## Calculated lattice parameter a, Debye temperature, elastic constant C33 and shear modulus for crystals of space group P6_3/mmc that contain nitrogen

This table holds lattice parameter a, Debye temperature, elastic constant C33 and shear modulus for 6 crystals of space group P6_3/mmc that contain nitrogen, each obtained from PBEsol calculations run in the unnamed code.

```
crystal  a (Å)  elastic Debye temperature (K)  C33 (GPa)  shear modulus (GPa)
V2AlN     2.85                         752.68        358               137.90
MgWN2     2.90                         696.79        540               207.28
Ti3AlN2   2.97                         775.89        340               134.66
Ti3GaN2   2.98                         694.00        335               131.01
Ti3InN2   3.03                         617.87        310               120.27
YNbN2     3.16                         695.23        521               169.78
```

Of all entries, MgWN2 reaches the highest elastic constant C33 (540 GPa), while Ti3InN2 has the lowest (310 GPa). The order by shear modulus and the order by elastic constant C33 are identical for every entry.

Ti3AlN2 340 GPa, Ti3GaN2 335 GPa, Ti3InN2 310 GPa. The elastic constant C33 decreases at every step down the group. 3 entries contain titanium. Their elastic constant C33 averages 328 GPa, compared with 473 GPa for the others.